**Crystals of space group R-3m, formation energy, band gap and mean nearest-neighbour distance**

The table holds 11 crystals of space group R-3m with their formation energy, band gap and mean nearest-neighbour distance, all calculated with MS2 using VASP.

| crystal | formation energy (eV/atom) | band gap (eV) | mean nearest-neighbour distance (Å) |
|---|---|---|---|
| CaCN2 | −0.9029 | 3.7 | 1.538 |
| Ta2WB6 | −0.4088 | 0.0 | 1.946 |
| FeNi | 0.0490 | 0.0 | 2.484 |
| AlRu | −0.3381 | 0.0 | 2.566 |
| FePd | 0.0112 | 0.0 | 2.648 |
| AgRu | 0.5865 | 0.0 | 2.708 |
| CsLuS2 | −1.9217 | 2.3 | 2.889 |
| CsYS2 | −2.0211 | 2.5 | 2.950 |
| AgBiTe2 | −0.1398 | 0.0 | 3.000 |
| CsBiS2 | −0.8165 | 1.5 | 3.013 |
| CsLaS2 | −2.0261 | 2.8 | 3.073 |

The formation energy runs from −2.0261 eV/atom for CsLaS2 up to 0.5865 eV/atom for AgRu. The band gap and the formation energy tend to move in opposite directions in this table, although a few rows break the pattern. Compare CaCN2 and CsYS2. The band gap of CaCN2 is larger (3.7 eV against 2.5 eV), and still its formation energy is higher (−0.9029 eV/atom against −2.0211 eV/atom). Mean formation energy: −1.6964 eV/atom over the 4 crystals that contain sulfur, −0.1633 eV/atom over all others.